# Defect formation energy, maximum shift of a host atom and outward shift of the neighbours of point defects in crystals that contain rhodium

For 16 point defects in crystals that contain rhodium, the table gives defect formation energy, maximum shift of a host atom and outward shift of the neighbours as calculated with PET-OMAD-S in UPET.

\begin{tabular}{lrrrrr}
\hline
crystal & crystal structure & defect & defect formation energy (eV) & max. shift of a host atom (Å) & mean outward shift of neighbours (Å) \\
\hline
Cd2Rh & P4/mmm & Cd-on-Rh antisite, −0.8\% biaxial strain in the (001) plane, cell of 24 atoms & 0.13 & 0.07 & 0.045 \\
Al3Rh & Cu3Au type & Al vacancy, cell of 31 atoms & 0.52 & 0.15 & -0.039 \\
ScRh3B & Pm-3m & Sc-on-Rh antisite, cell of 40 atoms & 0.63 & 0.16 & 0.121 \\
Pt5Rh3 & I4/mmm & Rh vacancy (next to 10 Pt and 2 Rh), cell of 31 atoms & 1.04 & 0.05 & -0.034 \\
Li2GaRh & F-43m & Li vacancy (next to 4 Ga and 4 Li), cell of 31 atoms & 1.06 & 0.19 & -0.134 \\
HfRh3 & Cu3Au type & Rh vacancy, cell of 31 atoms & 1.19 & 0.04 & -0.012 \\
Al4RhRu3 & Im-3m & Ru vacancy, cell of 31 atoms & 1.51 & 0.02 & 0.006 \\
LaRhGe3 & Fmm2 & Ge vacancy (4-fold site), +1.2\% biaxial strain in the (110) plane, cell of 24 atoms & 1.72 & 0.14 & 0.065 \\
LiAl2Rh & Heusler & Al vacancy, cell of 31 atoms & 2.16 & 0.20 & -0.081 \\
LiRh2Si2 & P4/mbm & Rh vacancy, cell of 29 atoms & 2.46 & 0.07 & -0.019 \\
CdRh2Sn & Heusler & Sn vacancy, cell of 31 atoms & 2.49 & 0.12 & 0.083 \\
Zr2Rh3Mo & R-3m & Rh vacancy, cell of 23 atoms & 2.68 & 0.11 & -0.029 \\
Al3Rh2Ru & P4/mmm & Ru-on-Al antisite (14-fold site), cell of 24 atoms & 2.87 & 0.06 & 0.009 \\
Al5Rh & Amm2 & Rh vacancy, cell of 35 atoms & 2.91 & 0.13 & -0.018 \\
Al6NiRh2Ru3 & Immm & Al vacancy (next to 2 Ni, 2 Rh and 4 Ru), cell of 23 atoms & 3.77 & 0.05 & -0.011 \\
CaRh2B2 & Fddd & Ca-on-Rh antisite, cell of 30 atoms & 4.08 & 0.71 & 0.305 \\
\hline
\end{tabular}

At 4.08 eV, the defect formation energy of the Ca-on-Rh antisite in CaRh2B2 is the highest in the table. At 0.13 eV, that of the Cd-on-Rh antisite in Cd2Rh is the lowest. No clear link between defect formation energy and outward shift of the neighbours appears in these data.

Defect energies are for neutral defects, with atoms exchanged with the pure elements.